Formation energy and volume per atom in a set of crystals of three elements

The following table covers 14 crystals of three elements. Their formation energy and volume per atom are not measured values but results of MACE-MPA-0 calculations that I carried out with MACE 0.3.16. Unlike the other columns, the mean atomic mass was not calculated but derived from the formula of each crystal.

```
crystal   structure  mean atomic mass (u)  formation energy (eV/atom)  volume per atom (Å³)
AlCu2Mo       F-43m                 62.51                        0.17                13.402
InAlSb2        C222                 96.33                        0.03                26.061
Al6CoCu       P-6m2                 35.55                       -0.16                14.609
Ru2SiO        P-6m2                 61.56                       -0.34                12.147
TaW3Si8        C2/m                 79.76                       -0.37                13.729
TaVC           P3m1                 81.30                       -0.56                12.592
Zn3HgSe4         Cm                 89.08                       -0.58                25.416
YbScSi2        Amm2                 68.54                       -0.63                20.249
Cd3Se2S          R3                 87.87                       -0.64                28.900
Zr3NiSi4         Pm                 55.59                       -0.66                16.442
AlGa2N3        Imm2                 34.74                       -0.84                11.328
ZnSnO2       P4/mmm                 54.02                       -0.94                13.806
Ba3CdO4       Pm-3m                 73.55                       -2.14                20.060
Zr3HfO8        Pmm2                 48.35                       -3.54                11.652
```

Of the crystals in the table, Cd3Se2S has the largest volume per atom (28.900 Å³) and AlGa2N3 the smallest (11.328 Å³). A higher mean atomic mass usually goes together with a larger volume per atom in this table. The tendency does not hold for TaVC and Zr3NiSi4. The mean atomic mass is 81.30 u for TaVC and 55.59 u for Zr3NiSi4, so it is higher for TaVC, whereas the volume per atom of TaVC (12.592 Å³) is smaller than that of Zr3NiSi4 (16.442 Å³).